The table below lists the density of states near the Fermi level and surface energy of 11 films with (100) faces, calculated with PBE in GPAW 26.7.0.

```
crystal       crystal structure    film  DOS within 0.2 eV of the Fermi level (states/eV per atom)  surface energy (J/m²)
Hf4CuAu(100)               C2/m  11.4 Å                                                        1.6                    2.7
TaMn(100)                  Cmmm   6.4 Å                                                        0.9                    2.4
TiMoN(100)                I-4m2   6.4 Å                                                        0.9                    1.8
Ta2Se(100)               P4/nmm   6.7 Å                                                        0.9                    1.8
Pd2Rh(100)                 C2/m   6.7 Å                                                        2.8                    1.7
TiSi(100)                  Cmmm   5.5 Å                                                        1.0                    1.6
Rh2SiGe(100)             Pmn2_1   4.8 Å                                                        0.8                    1.6
RuWO4(100)                 Cmmm  10.2 Å                                                        0.6                    1.5
TiAl4(100)                 C2/m  10.8 Å                                                        0.6                    1.3
AuPdSn8(100)               C222   9.9 Å                                                        0.5                    0.6
Ag3Sn(100)                 Pmmn   9.8 Å                                                        0.3                    0.6
```

Crystals with a higher density of states near the Fermi level generally had a higher surface energy as well. Against the tendency, Pd2Rh(100) shows a higher density of states near the Fermi level than TaMn(100) (2.8 states/eV per atom vs. 0.9 states/eV per atom), while its surface energy is lower (1.7 J/m² vs. 2.4 J/m²). The density of states near the Fermi level was highest for Pd2Rh(100) (2.8 states/eV per atom) and lowest for Ag3Sn(100) (0.3 states/eV per atom).